**Crystals of space group I4/mmm that contain fluorine: volume per atom and density**

For 10 crystals of space group I4/mmm that contain fluorine, the volume per atom and density were calculated with PET-OMat-S using UPET. The results are collected in the following table. No calculation is involved in the mean atomic mass, which is fixed by the chemical formula.

| crystal | volume per atom (Å³) | density (g/cm³) | mean atomic mass (u) |
|---|---|---|---|
| Cu5Br4F | 19.21 | 5.7 | 65.6 |
| K2NiF4 | 15.65 | 3.2 | 30.4 |
| K2CuF4 | 15.92 | 3.2 | 31.1 |
| Na2MnF4 | 15.08 | 2.8 | 25.3 |
| In2CoF4 | 17.44 | 5.0 | 52.1 |
| ZnIn2F4 | 17.53 | 5.0 | 53.0 |
| K2MnF4 | 17.30 | 2.9 | 29.9 |
| Sr2Fe2S2OF2 | 17.08 | 4.4 | 45.0 |
| K2MgCrF6 | 14.41 | 3.1 | 26.8 |
| K2PdF4 | 17.77 | 3.5 | 37.2 |

The volume per atom ranges from 14.41 Å³ for K2MgCrF6 to 19.21 Å³ for Cu5Br4F. The volume per atom and the mean atomic mass show a broad tendency to go together. Crystals with a larger volume per atom mostly also have a higher mean atomic mass. A counterexample is provided by K2MnF4 and K2CuF4. The former has the larger volume per atom, 17.30 Å³ as opposed to 15.92 Å³, but the lower mean atomic mass, 29.9 u as opposed to 31.1 u. Although the volume per atom of In2CoF4 (17.44 Å³) is close to that of K2MnF4 (17.30 Å³), the two differ clearly in mean atomic mass, with 52.1 u against 29.9 u.